The following 8 crystals that contain strontium were calculated with PBEsol, using the unnamed code. For each crystal the table shows the bulk modulus, shear modulus, Fermi velocity and elastic constant C44.

```json
[
  {"crystal": "SrZnGaPt", "structure": "R3m", "bulk modulus (GPa)": 67, "shear modulus (GPa)": 28.1, "mean Fermi velocity (×10⁵ m/s)": 6.13, "C44 (GPa)": 15.69},
  {"crystal": "SrMgGe", "structure": "P-6m2", "bulk modulus (GPa)": 36, "shear modulus (GPa)": 22.7, "mean Fermi velocity (×10⁵ m/s)": 2.90, "C44 (GPa)": 20.13},
  {"crystal": "SrCdGe", "structure": "P-6m2", "bulk modulus (GPa)": 43, "shear modulus (GPa)": 26.8, "mean Fermi velocity (×10⁵ m/s)": 4.18, "C44 (GPa)": 22.36},
  {"crystal": "SrCdSi", "structure": "P-6m2", "bulk modulus (GPa)": 48, "shear modulus (GPa)": 30.1, "mean Fermi velocity (×10⁵ m/s)": 4.33, "C44 (GPa)": 25.23},
  {"crystal": "SrZn2Ag", "structure": "P4/mmm", "bulk modulus (GPa)": 50, "shear modulus (GPa)": 18.4, "mean Fermi velocity (×10⁵ m/s)": 5.13, "C44 (GPa)": 26.07},
  {"crystal": "SrAgO2", "structure": "P4/mmm", "bulk modulus (GPa)": 106, "shear modulus (GPa)": 52.8, "mean Fermi velocity (×10⁵ m/s)": 8.23, "C44 (GPa)": 27.48},
  {"crystal": "SrIn2Ag", "structure": "P4/mmm", "bulk modulus (GPa)": 47, "shear modulus (GPa)": 19.8, "mean Fermi velocity (×10⁵ m/s)": 6.96, "C44 (GPa)": 29.10},
  {"crystal": "SrSi2", "structure": "CdI2 type", "bulk modulus (GPa)": 59, "shear modulus (GPa)": 35.7, "mean Fermi velocity (×10⁵ m/s)": 6.21, "C44 (GPa)": 46.96}
]
```

Of all the crystals listed, SrAgO2 has the highest Fermi velocity, at 8.23 ×10⁵ m/s. The lowest value belongs to SrMgGe, at 2.90 ×10⁵ m/s. The Fermi velocity and the bulk modulus tend to go together in this table: a higher Fermi velocity usually comes with a higher bulk modulus. Compare SrIn2Ag with SrZnGaPt. Although SrIn2Ag has the higher Fermi velocity (6.96 ×10⁵ m/s versus 6.13 ×10⁵ m/s), its bulk modulus of 47 GPa is lower than the 67 GPa of SrZnGaPt. Averaged over the 3 crystals that contain silver, the Fermi velocity is 6.77 ×10⁵ m/s. For the remaining crystals the mean is 4.75 ×10⁵ m/s.